# The minimum direct gaps of crystals of space group P4/mmm

The following table gives the calculated minimum direct gaps of 7 crystals of space group P4/mmm. The calculations were carried out with WC in Quantum ESPRESSO. The geometries had been obtained in advance by relaxation with PBEsol. Unlike the other quantities, the mean atomic mass follows from the formula and is not a calculated result.

| crystal | mean atomic mass (u) | minimum direct gap (eV) |
|---|---|---|
| Ca2ZrTiO6 | 32 | 2.520 |
| LiAgCl2 | 46 | 3.577 |
| NaAgCl2 | 50 | 3.265 |
| Ba2ZrTiO6 | 51 | 2.374 |
| KAgCl2 | 54 | 2.672 |
| RbAgCl2 | 66 | 2.266 |
| HfTiPb2O6 | 74 | 1.647 |

The minimum direct gap ranges from 1.647 eV for HfTiPb2O6 to 3.577 eV for LiAgCl2. The mean atomic mass tends to be lower where the minimum direct gap is larger. The tendency does not hold for NaAgCl2 and Ca2ZrTiO6. Here NaAgCl2 has the larger minimum direct gap (3.265 eV, against 2.520 eV for Ca2ZrTiO6), but its mean atomic mass, 50 u, is higher than the 32 u found for Ca2ZrTiO6. Averaged over the 4 crystals that contain chlorine, the minimum direct gap amounts to 2.945 eV. For the rest of the table the corresponding mean is 2.180 eV.